This table contains calculated values of lattice parameter c and band gap for 6 crystals of space group Imma that contain nitrogen. All calculations were done in GPAW using PBEsol.

\begin{tabular}{lrr}
\hline
crystal & c (Å) & band gap (eV) \\
\hline
Ge2SiN4 & 8.092 & 2.29 \\
Si2GeN4 & 7.932 & 1.85 \\
Sc2AlInN4 & 6.274 & 0.62 \\
LaTiNO2 & 5.555 & 0.96 \\
LaVN2F2 & 6.689 & 1.36 \\
La2AsN & 8.130 & 0.00 \\
\hline
\end{tabular}

The band gap ranges from 0.00 eV for La2AsN to 2.29 eV for Ge2SiN4. A clear trend of the lattice parameter c with the band gap is not found for these crystals. Averaged over the 3 crystals that contain lanthanum, the band gap is 0.77 eV, compared with 1.59 eV for the remaining crystals.